Below are the density, formation energy, volume per atom and Young's modulus of 6 crystals that contain zinc, each obtained from a SevenNet-0 calculation in SevenNet.

```
crystal              density (g/cm³)  formation energy (eV/atom)  volume per atom (Å³)  Young's modulus (GPa)
ZnCrAlFe (P4mm)                  6.5                     -0.0742                  12.8                    100
MgZn2CdO4 (P1)                   4.9                     -1.6143                  14.1                     79
Zn2Ga2O5 (P6_3/mmc)              5.7                     -1.6625                  11.4                    124
Na2ZnSnO4 (C2/m)                 5.1                     -1.6642                  11.9                    129
RbZn2BCl2O3 (R32)                2.8                     -1.8965                  22.5                     28
Mg6ZnCd3O10 (Pm)                 5.4                     -2.0403                  10.9                    163
```

For Mg6ZnCd3O10 the Young's modulus is 163 GPa, the highest Young's modulus listed. For RbZn2BCl2O3 it is 28 GPa, the lowest Young's modulus listed. In most cases, the volume per atom is smaller where the Young's modulus is higher. Na2ZnSnO4 has a higher Young's modulus than Zn2Ga2O5 (129 GPa against 124 GPa). Its volume per atom is nevertheless larger: 11.9 Å³ against 11.4 Å³.